### Calculated mean nearest-neighbour distance, density and formation energy for crystals of space group P3m1

None of the values in this table are measured. The mean nearest-neighbour distance, density and formation energy of these 11 crystals of space group P3m1 come from PBEsol calculations carried out in VASP. Do not confuse the mean atomic mass with the calculated values. It is taken from the formula.

\begin{tabular}{lrrrr}
\hline
crystal & mean atomic mass (u) & mean nearest-neighbour distance (Å) & density (g/cm³) & formation energy (eV/atom) \\
\hline
Zn3CdS4 & 54.6 & 2.3419 & 4.413 & -0.742 \\
Ga5InAs5N & 71.0 & 2.3669 & 5.447 & -0.128 \\
HfWB & 124.4 & 2.2259 & 14.336 & -0.234 \\
SiGe5Sn2 & 78.6 & 2.5144 & 5.176 & 0.077 \\
BeSnSeS & 59.7 & 2.3622 & 4.205 & -0.514 \\
InAu2Pd & 153.8 & 2.7552 & 14.518 & -0.104 \\
MgGeO2 & 32.2 & 2.0096 & 3.776 & -1.680 \\
Ga5InP6 & 54.1 & 2.3705 & 4.294 & -0.344 \\
Ge2Sn & 88.0 & 2.5388 & 5.475 & 0.067 \\
Ti3Ta3Al2C4 & 65.7 & 2.2445 & 8.539 & -0.757 \\
AgAuPd2Sb2 & 126.9 & 2.8204 & 11.600 & -0.139 \\
\hline
\end{tabular}

The highest density in the table belongs to InAu2Pd, at 14.518 g/cm³, and the lowest to MgGeO2, at 3.776 g/cm³. In most cases, going to a crystal with a higher density also brings a higher mean atomic mass. The tendency does not hold everywhere. Take Ti3Ta3Al2C4 and SiGe5Sn2: Ti3Ta3Al2C4 has the higher density, 8.539 g/cm³ against 5.176 g/cm³, but its mean atomic mass of 65.7 u is lower than the 78.6 u of SiGe5Sn2. Although the atoms of SiGe5Sn2 are heavier than those of Ti3Ta3Al2C4, SiGe5Sn2 is the less dense of the two. This comes from the volume per atom: 25.2 Å³ for SiGe5Sn2 against 12.8 Å³ for Ti3Ta3Al2C4. Since density is mass per volume, the larger volume outweighs the larger mass. The mean density is 4.809 g/cm³ for the 3 crystals that contain germanium and 8.419 g/cm³ for all the others.